**Calculated mean nearest-neighbour distance, formation energy and band gap for crystals of space group P4mm that contain oxygen**

The table below holds mean nearest-neighbour distance, formation energy and band gap for 17 crystals of space group P4mm that contain oxygen. All values were calculated with PBEsol using VASP 6.6.1.

| crystal | mean nearest-neighbour distance (Å) | formation energy (eV/atom) | band gap (eV) |
|---|---|---|---|
| CrSO6 | 1.5520 | −1.06 | 0.000 |
| ReMoO6 | 1.8384 | −1.83 | 0.000 |
| CoPO3 | 1.8490 | −0.66 | 0.000 |
| CaTi3Pb2O9 | 1.9969 | −2.68 | 1.781 |
| MgSnO3 | 2.0068 | −1.83 | 1.261 |
| NaSnO3 | 2.0851 | −1.21 | 0.000 |
| CaHfO3 | 2.0868 | −3.40 | 3.630 |
| NaLaTiSnO6 | 2.0982 | −2.67 | 1.922 |
| CuBiO2 | 2.1040 | −0.78 | 0.000 |
| HfNbPb2O6 | 2.1372 | −2.34 | 0.000 |
| Zr2SnPb3O9 | 2.1406 | −2.21 | 2.261 |
| Ba3HfTi2O9 | 2.1619 | −3.30 | 1.744 |
| BaZr2PbO6 | 2.1897 | −2.98 | 3.146 |
| KBiO2 | 2.3183 | −1.23 | 0.855 |
| LaLuCu2Te2O2 | 2.4409 | −1.85 | 1.169 |
| EuSnCl2O2 | 2.4626 | −1.98 | 0.000 |
| Th2SbIO2 | 2.6768 | −2.52 | 0.000 |

Where the band gap is larger, the formation energy is mostly lower. Counterexample: band gap of MgSnO3 is larger than that of Th2SbIO2 (1.261 eV, 0.000 eV), yet the formation energy of MgSnO3 is higher (−1.83 eV/atom, −2.52 eV/atom). With PBEsol, band gaps are typically underestimated relative to measurement.